## Computed density, formation energy and mean nearest-neighbour distance of selected crystals that contain titanium

Using r2SCAN in VASP, I worked out the density, formation energy and mean nearest-neighbour distance for 10 crystals that contain titanium, and these calculated values make up the table below. Unlike the other columns, the mean atomic mass comes straight from the formula rather than from the calculations. The calculations say nothing about whether all these crystals can be made, and a number of them exist only on paper.

\begin{tabular}{lrrrrr}
\hline
crystal & structure & density (g/cm³) & formation energy (eV/atom) & mean atomic mass (u) & mean nearest-neighbour distance (Å) \\
\hline
Ti2PdPtSi2 & Pmn2\_1 & 8.511 & -0.98 & 75.57 & 2.4787 \\
ZrTiSi4 & C2/m & 4.479 & -0.57 & 41.91 & 2.5148 \\
TiAl2RuW & I4mm & 8.700 & -0.38 & 77.35 & 2.6330 \\
Ti2GeO6 & C222 & 2.570 & -2.70 & 29.37 & 1.7781 \\
Zr2HfTiS2O6 & C2 & 4.751 & -2.93 & 47.41 & 2.0250 \\
Ti2SiGe & C2/m & 5.337 & -0.49 & 49.11 & 2.6228 \\
Ti2Nb3N5 & C2/m & 7.202 & -1.50 & 44.45 & 2.1410 \\
TiSe2 & Pca2\_1 & 5.561 & -1.07 & 68.60 & 2.5054 \\
Hf3TiMo8 & P-4m2 & 10.579 & -0.13 & 112.58 & 2.7986 \\
Hf2TiVN4 & P4mm & 10.095 & -1.77 & 63.98 & 2.0781 \\
\hline
\end{tabular}

In most cases a larger mean nearest-neighbour distance goes with a higher formation energy. Zr2HfTiS2O6 goes against this. Its mean nearest-neighbour distance is larger than that of Ti2GeO6 (2.0250 Å against 1.7781 Å), yet its formation energy is lower (−2.93 eV/atom against −2.70 eV/atom). Looking at the formation energy, the two ends of the range are Hf3TiMo8 at −0.13 eV/atom and Zr2HfTiS2O6 at −2.93 eV/atom.